For 14 crystals of space group Pmmm that contain silicon we have calculated the formation energies with PBEsol, using Quantum ESPRESSO 7.5, and the results are collected in the following table. Unlike the other columns, the mean atomic mass is not calculated but follows from the formula alone.

| crystal | mean atomic mass (u) | formation energy (eV/atom) |
|---|---|---|
| Pd3Pt3Si2 | 120.1 | -0.44 |
| Hf2TiNbSi4 | 76.3 | -0.51 |
| TiPtSi2 | 74.8 | -0.66 |
| CoPt3Si8 | 72.4 | -0.53 |
| Ti3TaSi2Ge2 | 65.7 | -0.47 |
| Zr2TiNbSi4 | 54.4 | -0.56 |
| HfTi3Si4 | 54.3 | -0.58 |
| CoPd3Si8 | 50.2 | -0.36 |
| CoRu3Si8 | 48.9 | -0.42 |
| Ti2ZnSi | 47.3 | -0.47 |
| ZrTiV2Si4 | 44.2 | -0.45 |
| Ti3NbSi4 | 43.6 | -0.57 |
| ZrTi3Si4 | 43.4 | -0.60 |
| TiSiO4 | 23.3 | -2.88 |

The formation energy spans a range from -2.88 eV/atom for TiSiO4 up to -0.36 eV/atom for CoPd3Si8. Between the formation energy and the mean atomic mass no clear relation can be seen in this table.